## Calculated change in volume per atom, distance to the site's neighbours and density of states near the Fermi level of tellurium-doped crystals

The table below gives the change in volume per atom, distance to the site's neighbours and density of states near the Fermi level of 11 tellurium-doped crystals, all calculated with PBEsol in VASP.

```
crystal,crystal structure,defect,change in volume (%),mean distance to neighbours (Å),DOS within 0.4 eV of the Fermi level (states/eV per atom)
Rh3Pb2Se2,R-3m,"Te-doped, cell of 28 atoms",1.14,2.56,0.496
Ni2SeS,P-6m2,"Te-doped, cell of 36 atoms",2.02,2.56,0.693
TaNbMoP3,R3,"Te-doped, cell of 24 atoms",2.96,2.64,0.416
InAgSe2,P3m1,"Te-doped, cell of 36 atoms",1.14,2.68,0.203
AlGaSbP,R3m,"Te-doped, cell of 32 atoms",0.02,2.70,0.127
ZnSnAs2,R3m,"Te-doped, cell of 28 atoms",2.50,2.71,0.143
ZrWCS,P-6m2,"Te-doped, cell of 32 atoms",2.12,2.79,0.422
ScS,rock salt,"Te-doped, cell of 32 atoms",2.78,2.79,0.533
MgCuAs,P4/nmm,"Te-doped, cell of 24 atoms",3.57,2.86,0.140
Ta4SeS,P4mm,"Te-doped, cell of 24 atoms",7.19,2.90,0.551
YS,rock salt,"Te-doped, cell of 32 atoms",2.49,2.92,0.454
```

Of all the crystals here, Te-doped Ni2SeS has the highest density of states near the Fermi level (0.693 states/eV per atom) and Te-doped AlGaSbP the lowest (0.127 states/eV per atom). The change in volume per atom and the density of states near the Fermi level seem to vary quite independently of each other in these crystals. Averaged over the 5 crystals that contain sulfur, the density of states near the Fermi level is 0.531 states/eV per atom. For the others it is 0.254 states/eV per atom.